**Results for crystals of the WC type: lattice parameter c and density**

Calculations with PET-OMat-S, carried out in UPET, provide the lattice parameter c and density of the 11 crystals of the WC type listed below. The mean atomic mass is not a calculated result. It follows directly from the chemical formula.

```
crystal	c (Å)	mean atomic mass (u)	density (g/cm³)
CrN	2.595	33.00	6.80
WC	2.851	97.93	15.38
InN	2.955	64.41	7.88
TiS	3.201	39.96	4.45
ZrSe	3.658	85.10	6.99
TbTe	4.045	143.26	8.00
ZnCo	4.179	62.16	8.43
FePt	4.353	125.46	14.85
PtIr	4.565	193.65	21.27
AgRu	4.810	104.47	11.11
ZrHf	5.115	134.86	9.78
```

Of the crystals in the table, ZrHf has the largest lattice parameter c, at 5.115 Å, and CrN has the smallest, at 2.595 Å. A tendency is apparent: where the lattice parameter c is larger, the mean atomic mass is usually higher as well.

The tendency is not followed by ZnCo and WC. Here ZnCo has the larger lattice parameter c, 4.179 Å compared with 2.851 Å, while its mean atomic mass of 62.16 u is lower than the value of 97.93 u for WC. The results for AgRu and TbTe do not follow the tendency either. AgRu shows the larger lattice parameter c of the two (4.810 Å compared with 4.045 Å), whereas its mean atomic mass, at 104.47 u, is lower than the value of 143.26 u obtained for TbTe.